Using VASP, the lattice parameter a, density and lattice parameter b were calculated at the r2SCAN level for 10 crystals of space group Aem2 that contain selenium, and the values are summarised in the following table. It should be borne in mind that the mean atomic mass is determined by the formula and not by the calculations.

| crystal | a (Å) | density (g/cm³) | b (Å) | mean atomic mass (u) |
|---|---|---|---|---|
| MgSnSeC | 7.635 | 4.6 | 7.57 | 58 |
| GaCuSiSe4 | 7.944 | 4.8 | 7.94 | 68 |
| MgAg2GeSe4 | 8.361 | 5.0 | 8.43 | 79 |
| ZrZnCu2Se4 | 7.950 | 5.4 | 8.16 | 75 |
| ZnCu2GeSe4 | 7.922 | 5.5 | 7.93 | 73 |
| CdCu2SnSe4 | 8.264 | 5.6 | 8.30 | 84 |
| CdAg2SnTe2Se2 | 8.905 | 5.7 | 9.03 | 108 |
| CdCu2SnTeSe3 | 8.440 | 5.8 | 8.41 | 90 |
| CuAgHgSnSe4 | 8.318 | 6.3 | 8.32 | 101 |
| CuAgHgGeSe4 | 8.314 | 6.3 | 8.41 | 95 |

At 9.03 Å, the lattice parameter b of CdAg2SnTe2Se2 is the largest in the set. The smallest value, 7.57 Å, belongs to MgSnSeC. The lattice parameter b and the lattice parameter a broadly increase together across the table. MgAg2GeSe4 and CdCu2SnTeSe3 depart from this pattern: with 8.43 Å against 8.41 Å, MgAg2GeSe4 has the larger lattice parameter b, yet its lattice parameter a of 8.361 Å is smaller than the 8.440 Å found for CdCu2SnTeSe3.